## Calculated lattice parameter a and maximum zone-centre phonon frequency without LO shift for crystals of space group P3m1 that contain nitrogen

Using the unnamed code with r2SCAN+rVV10, we calculated the lattice parameter a and maximum zone-centre phonon frequency without LO shift for 10 crystals of space group P3m1 that contain nitrogen. The table shows what came out.

| crystal | a (Å) | max. phonon at Γ, no LO shift (cm⁻¹) |
|---|---|---|
| YGaInN3 | 3.28 | 612 |
| SiPbN2 | 3.11 | 952 |
| YScInN3 | 3.33 | 608 |
| YAlInN3 | 3.23 | 654 |
| GaAlN2 | 3.14 | 724 |
| AlGaPN | 3.50 | 678 |
| GaInN2 | 3.35 | 669 |
| YAlBN3 | 3.14 | 1067 |
| AlInBN3 | 3.07 | 1113 |
| ScAlBN3 | 3.05 | 1056 |

The largest lattice parameter a belongs to AlGaPN (3.50 Å). The smallest lattice parameter a belongs to ScAlBN3 (3.05 Å). On the whole, the maximum zone-centre phonon frequency without LO shift goes down as the lattice parameter a goes up: where the lattice parameter a is larger, the maximum zone-centre phonon frequency without LO shift tends to be lower. Not every pair fits. AlGaPN has a lattice parameter a of 3.50 Å and YGaInN3 one of 3.28 Å, so the lattice parameter a of AlGaPN is larger, but the maximum zone-centre phonon frequency without LO shift of AlGaPN is higher: 678 cm⁻¹, compared with 612 cm⁻¹ for YGaInN3. The mean lattice parameter a is 3.09 Å for the 3 crystals that contain boron and 3.28 Å for those that do not.